Summary of formation energy and mean nearest-neighbour distance for crystals that contain calcium

The following table gives formation energy and mean nearest-neighbour distance for 7 crystals that contain calcium. These are calculated values, obtained with CP2K 2026.2 at the PBEsol level.

| crystal | structure | formation energy (eV/atom) | mean nearest-neighbour distance (Å) |
|---|---|---|---|
| Ca2ZrHfTe6 | P2_1/c | -1.176 | 2.9161 |
| BaCaZr2O6 | P4/mmm | -3.304 | 2.2382 |
| Sr2CaWO6 | I4/m | -2.931 | 2.0851 |
| Ca4ZrHf3Te12 | P-1 | -1.167 | 2.9134 |
| Ca2AuP | Cmcm | -0.840 | 2.8194 |
| SrCaO2 | P4/mmm | -2.870 | 2.4889 |
| SrCaZr2O6 | P4/mmm | -3.279 | 2.2331 |

The highest formation energy belongs to Ca2AuP (-0.840 eV/atom) and the lowest to BaCaZr2O6 (-3.304 eV/atom). A larger mean nearest-neighbour distance tends to go with a higher formation energy, although not in every case. Ca2ZrHfTe6 and Ca2AuP are an exception: the mean nearest-neighbour distance of Ca2ZrHfTe6 is larger (2.9161 Å against 2.8194 Å), but its formation energy of -1.176 eV/atom is lower than that of Ca2AuP (-0.840 eV/atom). Another exception concerns BaCaZr2O6 and Sr2CaWO6. Although BaCaZr2O6 has the larger mean nearest-neighbour distance of the two, 2.2382 Å as opposed to 2.0851 Å, its formation energy of -3.304 eV/atom is lower than the -2.931 eV/atom found for Sr2CaWO6. The 4 crystals that contain oxygen have a mean formation energy of -3.096 eV/atom, against -1.061 eV/atom for the remainder.

These results say nothing about whether every crystal listed can be synthesised. Some are known only from calculation.